Listed below are the volume per atom and density of 13 crystals of two elements. The numbers come from calculations with vdW-DF as the method and VASP 6.6.1 as the code. The column of mean atomic mass comes from the formula, not from the calculations.

| crystal | volume per atom (Å³) | density (g/cm³) | mean atomic mass (u) |
|---|---|---|---|
| SiC (zinc blende) | 10.7 | 3.108 | 20.05 |
| TiO2 (P4_2/mnm) | 10.9 | 4.037 | 26.62 |
| TiC (WC type) | 11.2 | 4.459 | 29.94 |
| TiCo3 (Cu3Au type) | 12.1 | 7.714 | 56.17 |
| CdO (rock salt) | 14.2 | 7.503 | 64.20 |
| NbRh (P4/mmm) | 16.4 | 9.944 | 97.91 |
| SnSe2 (CdI2 type) | 29.5 | 5.187 | 92.22 |
| CaCl2 (rutile) | 29.9 | 2.052 | 36.99 |
| InAs (wurtzite) | 31.2 | 5.053 | 94.87 |
| BaS (rock salt) | 34.8 | 4.038 | 84.70 |
| FeI2 (CdI2 type) | 34.8 | 4.921 | 103.21 |
| LaTe (rock salt) | 35.8 | 6.184 | 133.25 |
| HgTe (zinc blende) | 39.2 | 6.944 | 164.09 |

No crystal here exceeds HgTe in volume per atom, which reaches 39.2 Å³, and none falls below SiC, which comes to 10.7 Å³. The mean atomic mass and the volume per atom move mostly in the same direction: a higher mean atomic mass usually goes with a larger volume per atom. The mean atomic mass of NbRh is higher than that of BaS, 97.91 u compared with 84.70 u, and still its volume per atom is smaller: 16.4 Å³ for NbRh, 34.8 Å³ for BaS. The tendency is broken by CdO and CaCl2 as well. Here the higher mean atomic mass belongs to CdO, 64.20 u as opposed to 36.99 u, whereas the volume per atom is smaller for CdO (14.2 Å³) than for CaCl2 (29.9 Å³). A mean volume per atom of 11.4 Å³ is found for the 3 crystals that contain titanium, compared with 27.6 Å³ for all others.